### Crystals of space group P-6m2 that contain nitrogen compared by density of states near the Fermi level and formation energy

Here we compare 6 crystals of space group P-6m2 that contain nitrogen. We calculate their density of states near the Fermi level and formation energy with PBE+D3(BJ), using CP2K 2026.2. The formula fixes the mean atomic mass, so no calculation enters it.

| crystal | DOS within 0.2 eV of the Fermi level (states/eV per atom) | mean atomic mass (u) | formation energy (eV/atom) |
|---|---|---|---|
| MgSiN2 | 0.58 | 20.10 | 0.4500 |
| ZnSiN2 | 0.28 | 30.37 | 0.3488 |
| ZnGeN2 | 0.39 | 41.51 | 0.6461 |
| CdSiN2 | 0.49 | 42.13 | 0.9980 |
| ZnSnN2 | 0.29 | 53.03 | 0.7611 |
| AlP3N4 | 0.25 | 21.99 | 0.1557 |

The formation energy is highest for CdSiN2 and lowest for AlP3N4: 0.9980 eV/atom against 0.1557 eV/atom. On the whole, the crystals with the higher formation energy also have the higher mean atomic mass. Compare MgSiN2 and ZnSiN2. The formation energy of MgSiN2 is higher, 0.4500 eV/atom against 0.3488 eV/atom, but its mean atomic mass is lower: 20.10 u against 30.37 u. The series ZnSiN2 0.3488 eV/atom, ZnGeN2 0.6461 eV/atom, ZnSnN2 0.7611 eV/atom changes one element down a group, and the formation energy grows with each step.